## Formation energy and minimum direct gap across crystals that contain aluminium

The table lists the formation energy and minimum direct gap of 16 crystals that contain aluminium, calculated with revPBE in GPAW 26.7.0.

| crystal | formation energy (eV/atom) | minimum direct gap (eV) |
|---|---|---|
| ScAlGa2O6 (R3) | -2.329 | 3.6 |
| YAlGaN3 (Imm2) | -0.654 | 1.3 |
| AlGa3Sb2P2 (Amm2) | -0.260 | 0.2 |
| LuAl2GaO6 (R3) | -2.567 | 3.6 |
| InAlN2 (R-3m) | -0.142 | 2.0 |
| CaHfAl2O6 (P4/mmm) | -2.661 | 2.9 |
| ScAlAsP (Pmm2) | -0.696 | 1.4 |
| ScAlN2 (R-3m) | -1.317 | 2.6 |
| LaYAl2O6 (R32) | -3.062 | 4.7 |
| AlGaInN3 (Imm2) | -0.025 | 1.1 |
| LuAlGa2O6 (R3) | -2.298 | 3.2 |
| AlInCu2O4 (P-3m1) | -1.347 | 1.2 |
| ScAlGaN3 (Imm2) | -0.812 | 2.0 |
| Al2GaInO6 (R3) | -2.108 | 3.0 |
| SrHfAl2O6 (P4/mmm) | -2.663 | 2.8 |
| Al3SbAsP (Imm2) | -0.392 | 1.2 |

Of all entries, AlGaInN3 has the highest formation energy, at -0.025 eV/atom, and LaYAl2O6 the lowest, at -3.062 eV/atom. Crystals with a larger minimum direct gap tend to have a lower formation energy. Despite a minimum direct gap of 2.0 eV, larger than the 1.2 eV of AlInCu2O4, InAlN2 has a formation energy of -0.142 eV/atom, which is higher than the -1.347 eV/atom of AlInCu2O4. Another exception is ScAlGa2O6. Compared with SrHfAl2O6, it has a larger minimum direct gap, 3.6 eV against 2.8 eV, yet a formation energy that is higher, -2.329 eV/atom against -2.663 eV/atom. Averaged over the 8 entries that contain oxygen, the formation energy is -2.379 eV/atom. For the rest it is -0.537 eV/atom.